## Calculated outward shift of the neighbours, density of states near the Fermi level and maximum shift of a host atom for a set of point defects in crystals that contain platinum

We report outward shift of the neighbours, density of states near the Fermi level and maximum shift of a host atom of 6 point defects in crystals that contain platinum, all computed with r2SCAN+D3(BJ) using the unnamed code.

```
crystal	crystal structure	defect	mean outward shift of neighbours (Å)	DOS within 0.4 eV of the Fermi level (states/eV per atom)	max. shift of a host atom (Å)
TiPt2SnSe8	P3m1	Sn-on-Pt antisite (site 1 of 2), cell of 36 atoms	0.16	0.183	0.18
Pt5Te2Se8	P3m1	Se vacancy (site 8 of 8), cell of 44 atoms	0.04	0.283	0.20
TaPt3Se4S4	P3m1	Se vacancy (site 4 of 4), cell of 35 atoms	-0.02	0.302	0.13
PtTeS	P-3m1	S-on-Te antisite, cell of 24 atoms	-0.07	0.337	0.17
TiNb2PtS8	P3m1	Pt-on-S antisite (site 5 of 8), cell of 36 atoms	0.04	0.391	0.12
PtTe2	CdI2 type	Te-on-Pt antisite, cell of 27 atoms	0.25	0.399	0.25
```

The Te-on-Pt antisite in PtTe2 has the highest density of states near the Fermi level (0.399 states/eV per atom), the Sn-on-Pt antisite in TiPt2SnSe8 the lowest (0.183 states/eV per atom). Across the table, the density of states near the Fermi level gives little indication of the outward shift of the neighbours. A mean density of states near the Fermi level of 0.256 states/eV per atom holds for the 3 crystals that contain selenium, compared with 0.376 states/eV per atom for the others.